Calculations with PBE+D3(BJ) in VASP yielded the maximum gap near the Fermi level and distance to the site's neighbours of 8 point defects in crystals that contain silicon, which are listed below.

```json
[
  {"crystal": "GeSiC2", "crystal structure": "P-6m2", "defect": "N-doped, cell of 36 atoms", "max. gap near the Fermi level (eV)": 1.24, "mean distance to neighbours (Å)": 1.82},
  {"crystal": "Si3N4", "crystal structure": "P6_3/m", "defect": "12.5% C", "max. gap near the Fermi level (eV)": 2.53, "mean distance to neighbours (Å)": 1.83},
  {"crystal": "ZnSiN2", "crystal structure": "R3m", "defect": "Li-doped, +0.8% biaxial strain in the (0001) plane, cell of 28 atoms", "max. gap near the Fermi level (eV)": 0.88, "mean distance to neighbours (Å)": 1.95},
  {"crystal": "Si5SnC6", "crystal structure": "R3", "defect": "20% In", "max. gap near the Fermi level (eV)": 2.09, "mean distance to neighbours (Å)": 2.16},
  {"crystal": "MgAl2SiO6", "crystal structure": "P-3m1", "defect": "Au-doped, cell of 40 atoms", "max. gap near the Fermi level (eV)": 1.10, "mean distance to neighbours (Å)": 2.22},
  {"crystal": "SiPCl", "crystal structure": "Cc", "defect": "Br-doped, cell of 30 atoms", "max. gap near the Fermi level (eV)": 0.67, "mean distance to neighbours (Å)": 2.24},
  {"crystal": "SiSe2", "crystal structure": "Ibam", "defect": "Br-doped, cell of 36 atoms", "max. gap near the Fermi level (eV)": 1.23, "mean distance to neighbours (Å)": 2.49},
  {"crystal": "SiSeS", "crystal structure": "P3m1", "defect": "Sb-doped, cell of 27 atoms", "max. gap near the Fermi level (eV)": 0.29, "mean distance to neighbours (Å)": 2.61}
]
```

The distance to the site's neighbours ranges from 1.82 Å for N-doped GeSiC2 to 2.61 Å for Sb-doped SiSeS. Crystals with a larger maximum gap near the Fermi level tend to have a smaller distance to the site's neighbours. An exception is Br-doped SiSe2: its maximum gap near the Fermi level (1.23 eV) is larger than that of Li-doped ZnSiN2 (0.88 eV), yet its distance to the site's neighbours (2.49 Å) is larger than that of Li-doped ZnSiN2 (1.95 Å).